Here are 8 crystals of space group Amm2, with their band gaps as calculated with LDA (VWN) using FLEUR. The atoms sit where a prior relaxation with PBEsol placed them. Mean atomic mass comes straight from the formula rather than from the calculations.

| crystal | mean atomic mass (u) | band gap (eV) |
|---|---|---|
| BaTiO3 | 46.64 | 2.10 |
| SrTiO3 | 36.70 | 1.83 |
| WMoO6 | 46.97 | 1.29 |
| Mg3ZnSO3 | 27.29 | 1.11 |
| TiNbAl3PtRu4 | 82.11 | 0.00 |
| NiCu2Sn | 76.12 | 0.00 |
| SrTaSi2Sn2 | 93.69 | 0.00 |
| Co3Pd2RuSi3 | 63.88 | 0.00 |

By and large, the larger the band gap, the lower the mean atomic mass. The tendency has exceptions, among them BaTiO3 and Mg3ZnSO3. Although the band gap of BaTiO3 is larger, at 2.10 eV against 1.11 eV, its mean atomic mass is higher: 46.64 u against 27.29 u. On average, the band gap comes to 1.58 eV for the 4 crystals that contain oxygen, and to 0.00 eV for the rest. One known tendency of LDA (VWN) is to give band gaps smaller than measured.